### Elastic constant C11, elastic constant C33 and elastic constant C12 across crystals that contain manganese

For 14 crystals that contain manganese, the elastic constant C11, elastic constant C33 and elastic constant C12 given below were calculated at the SevenNet-l3i5 level using SevenNet 0.13.0.

| crystal | C11 (GPa) | C33 (GPa) | C12 (GPa) |
|---|---|---|---|
| VMn2 (P6_3/mmc) | 379.4 | 337.4 | 210.8 |
| Mn6GaAuC2 (P4/mmm) | 251.6 | 320.0 | 138.4 |
| V2MnFe (P4/mmm) | 333.0 | 300.7 | 228.3 |
| MnSi2 (I4/mcm) | 243.6 | 244.4 | 133.6 |
| Mn2Ni4AuSi (R-3m) | 224.6 | 240.3 | 122.4 |
| Mn2CoPd (P4/mmm) | 229.8 | 198.6 | 117.4 |
| Mn2ZnCdO4 (P4/mmm) | 199.6 | 196.9 | 131.7 |
| Mn2CoIrGe2 (P-6m2) | 72.7 | 189.6 | 326.8 |
| MnSbO3 (P6_3/mmc) | 177.7 | 189.0 | 122.7 |
| Ti3Mn3Sn2 (P-6m2) | 117.4 | 168.0 | 68.1 |
| Mn2Cu2PbAs (P4mm) | 110.8 | 149.5 | 46.6 |
| Mn2CdNi4Si (R-3m) | 214.9 | 124.6 | 108.5 |
| Ba2MnCdO4 (P4/mmm) | 117.7 | 112.1 | 5.7 |
| Ba2MnHgO4 (P4/mmm) | 100.6 | 25.7 | 42.9 |

A higher elastic constant C11 is, for the most part, accompanied by a higher elastic constant C33. The tendency does not hold for Mn2CdNi4Si compared with Mn2CoIrGe2. Although the elastic constant C11 of Mn2CdNi4Si is higher, 214.9 GPa as opposed to 72.7 GPa, its elastic constant C33 of 124.6 GPa is lower than the 189.6 GPa of Mn2CoIrGe2.